This screening covered 10 crystals of space group Immm that contain sulfur. Their minimum direct gap, density and volume per atom were computed with PBE in VASP and are collected in the table. The mean atomic mass is not a calculated result. It follows directly from the chemical formula.

| crystal | mean atomic mass (u) | minimum direct gap (eV) | density (g/cm³) | volume per atom (Å³) |
|---|---|---|---|---|
| Rb2PtS2 | 86.03 | 1.782 | 5.247 | 27.226 |
| Mg2ZnS3 | 35.03 | 1.561 | 3.333 | 17.453 |
| MgPb2SeS2 | 96.97 | 1.374 | 6.450 | 24.962 |
| Li2PdS2 | 36.88 | 1.247 | 3.315 | 18.477 |
| Mg2SnS3 | 43.92 | 1.227 | 3.552 | 20.529 |
| Pb5SeS4 | 124.32 | 0.467 | 7.459 | 27.675 |
| Pb3Se2S | 135.27 | 0.444 | 7.728 | 29.065 |
| Pb5Se4S | 138.39 | 0.444 | 7.800 | 29.462 |
| Pb7Se5S2 | 136.38 | 0.442 | 7.761 | 29.181 |
| ZrHf3S8 | 73.60 | 0.425 | 5.328 | 22.936 |

Sorting the table by density shows the mean atomic mass mostly increasing along with it. The rule does not hold for every pair. Although Mg2ZnS3 has the higher density (3.333 g/cm³, compared with 3.315 g/cm³ for Li2PdS2), its mean atomic mass of 35.03 u is lower than the 36.88 u of Li2PdS2. Mean density: 7.440 g/cm³ for the 5 crystals that contain lead, 4.155 g/cm³ for all others.